Band gap, formation energy and volume per atom of crystals of four elements

We calculated the band gap, formation energy and volume per atom of 16 crystals of four elements with WC, using SIESTA 5.4.2, and collected the results in the table below. Mean atomic masses were taken from the formulas rather than calculated.

```
crystal      structure  mean atomic mass (u)  band gap (eV)  formation energy (eV/atom)  volume per atom (Å³)
Sc2AlGaN4           Cm                    30            0.9                       −1.56                 10.22
TiV2WO8             Pm                    38            0.0                       −2.61                 10.34
Mg2ZnGeO4          R3m                    31            1.7                       −1.98                 10.49
Zn2SiGeN4           Pc                    36            2.6                       −0.73                 10.91
Mg2Ge3Sn3O8         Pm                    47            0.9                       −1.55                 14.49
Y2AlInN4          P3m1                    47            1.1                       −1.26                 15.60
ZrHfPd2Si4          Pm                    74            0.0                       −0.56                 16.07
KBa2Bi3O9        P-3m1                    72            0.0                       −1.63                 16.49
Zr3HfSi3Ge          Pm                    76            0.0                       −0.94                 17.55
BaSbClO2          Cmcm                    65            2.9                       −2.21                 20.58
Cu2HgSnS4        I-42m                    72            0.0                       −0.36                 21.24
Al6SbAs4P           Cm                    51            1.2                       −0.42                 23.85
MgZn2CdSe4       P-42m                    73            1.3                       −0.75                 25.35
MgGa2Te2Se2         C2                    82            1.4                       −0.61                 28.62
Zn2HgTe2Se        P3m1                   111            0.0                       −0.27                 28.90
Cs2CuSbBr6      P4/mmm                    93            0.0                       −1.25                 32.83
```

The volume per atom is largest for Cs2CuSbBr6 (32.83 Å³) and smallest for Sc2AlGaN4 (10.22 Å³). There is a clear tendency here. Where the mean atomic mass is higher, the volume per atom is usually larger too. ZrHfPd2Si4 and Al6SbAs4P go against this. ZrHfPd2Si4 has the higher mean atomic mass (74 u against 51 u), yet its volume per atom is smaller (16.07 Å³ against 23.85 Å³). The 3 crystals that contain selenium have a mean volume per atom of 27.62 Å³, the rest one of 16.97 Å³. The mean atomic mass of ZrHfPd2Si4 (74 u) is close to that of MgZn2CdSe4 (73 u). Their volume per atom, however, differs clearly, at 16.07 Å³ against 25.35 Å³. Measured band gaps are usually larger than those calculated with WC. These calculations do not show whether all of these crystals can be made. Some of them exist only on paper.